Here we report the ionisation energy, electron affinity and minimum direct gap for 12 films with (110) faces, all calculated with PBEsol+D3(BJ) using GPAW 26.7.0. A prior relaxation with r2SCAN provides the crystal structures for these calculations.

| crystal | crystal structure | film | ionisation energy (eV) | electron affinity (eV) | minimum direct gap (eV) |
|---|---|---|---|---|---|
| Rb2SiF6(110) | Fm-3m | 11.9 Å | 8.007 | 1.345 | 6.663 |
| Li2SiO3(110) | Cmc2_1 | 14.0 Å | 5.708 | 1.338 | 4.446 |
| HgS(110) | zinc blende | 4.2 Å | 5.590 | 4.371 | 1.218 |
| Ga2SeS(110) | Pmn2_1 | 10.4 Å | 5.580 | 4.160 | 1.420 |
| CsKF2(110) | P4/mmm | 11.4 Å | 5.268 | 0.723 | 4.545 |
| CdGeAs2(110) | I-42d | 6.3 Å | 5.118 | 4.619 | 0.512 |
| CuBr(110) | zinc blende | 8.1 Å | 5.098 | 3.756 | 1.341 |
| GaAs(110) | zinc blende | 8.0 Å | 4.935 | 3.903 | 1.361 |
| MgTe(110) | rock salt | 12.5 Å | 4.799 | 4.211 | 0.652 |
| InSb(110) | zinc blende | 13.8 Å | 4.557 | 4.090 | 0.467 |
| GaSb(110) | zinc blende | 10.8 Å | 4.427 | 3.954 | 0.794 |
| SrCaPCl(110) | P4/mmm | 12.1 Å | 3.423 | 2.701 | 0.722 |

At 4.619 eV, the electron affinity of CdGeAs2(110) is the largest in the table. CsKF2(110) sits at the other end with 0.723 eV. The minimum direct gap and the electron affinity tend to move in opposite directions: a larger minimum direct gap usually comes with a smaller electron affinity. The tendency does not hold for Ga2SeS(110) and SrCaPCl(110). Although Ga2SeS(110) has a larger minimum direct gap (1.420 eV, against 0.722 eV for SrCaPCl(110)), its electron affinity of 4.160 eV is larger than the 2.701 eV of SrCaPCl(110). A further exception involves HgS(110) and InSb(110). HgS(110) has the larger minimum direct gap (1.218 eV against 0.467 eV), but its electron affinity is larger (4.371 eV against 4.090 eV).